The band gaps in this table were calculated for 7 crystals that contain gallium with WC. The calculations were run in GPAW 26.7.0. All structures used here had first been relaxed with r2SCAN. The mean atomic mass follows from the formula, so it is not a calculated result.

```json
[
  {"crystal": "AlGa3Bi3N", "structure": "Pmm2", "mean atomic mass (u)": 109.6, "band gap (eV)": 0.0},
  {"crystal": "Al2Ga3InN6", "structure": "Cm", "mean atomic mass (u)": 38.5, "band gap (eV)": 1.6},
  {"crystal": "SrGa2Ge2O8", "structure": "P-3", "mean atomic mass (u)": 38.5, "band gap (eV)": 3.1},
  {"crystal": "Ga3InN4", "structure": "P3m1", "mean atomic mass (u)": 47.5, "band gap (eV)": 0.7},
  {"crystal": "Ga5InN6", "structure": "P3m1", "mean atomic mass (u)": 45.6, "band gap (eV)": 0.7},
  {"crystal": "AlGa6InN8", "structure": "P1", "mean atomic mass (u)": 42.0, "band gap (eV)": 1.7},
  {"crystal": "GaIn3As3N", "structure": "Pmm2", "mean atomic mass (u)": 81.6, "band gap (eV)": 0.0}
]
```

Crystals with a higher mean atomic mass mostly have a smaller band gap. AlGa6InN8 goes against this trend. Its mean atomic mass is higher than that of Al2Ga3InN6, 42.0 u against 38.5 u. Yet its band gap is larger, 1.7 eV against 1.6 eV.

Calculated with WC, a band gap usually comes out below the measured value.